Density, minimum optical phonon frequency and effective electron mass in crystals that contain germanium

For 9 crystals that contain germanium, the density, minimum optical phonon frequency and effective electron mass were calculated with r2SCAN using the unnamed code, and the results are collected in the following table.

| crystal | structure | density (g/cm³) | min. optical phonon at Γ (cm⁻¹) | electron mass (mₑ) |
|---|---|---|---|---|
| GeSnTeSe | R3m | 5.850 | 55 | 0.2 |
| BeAg2GeS4 | I-4 | 4.472 | 37 | 0.2 |
| MgGeN2 | I-42d | 4.426 | 259 | 0.2 |
| SiGe | R3m | 3.913 | 97 | 0.3 |
| MgZnGe2O6 | R3 | 5.616 | 138 | 0.3 |
| ZnGeO2 | P3m1 | 4.641 | 61 | 0.3 |
| HfTiGe2O6 | I4mm | 5.871 | -218 | 0.4 |
| ZrTiGe2O6 | Pmm2 | 4.739 | -202 | 0.4 |
| Si5GeN8 | Pm | 3.603 | 161 | 0.4 |

The minimum optical phonon frequency and the density tend to move in opposite directions: most crystals with a higher minimum optical phonon frequency have a lower density. The comparison of MgZnGe2O6 with BeAg2GeS4 runs against this pattern. Although MgZnGe2O6 has a higher minimum optical phonon frequency (138 cm⁻¹ versus 37 cm⁻¹), its density of 5.616 g/cm³ is higher than that of BeAg2GeS4 (4.472 g/cm³). GeSnTeSe also departs from the tendency. Its minimum optical phonon frequency of 55 cm⁻¹ is higher than the -202 cm⁻¹ of ZrTiGe2O6, yet its density, 5.850 g/cm³, is higher than that of ZrTiGe2O6, which is 4.739 g/cm³.

In the table of phonon frequencies, a negative value stands for an imaginary frequency. An imaginary frequency means that the structure is not stable in this form.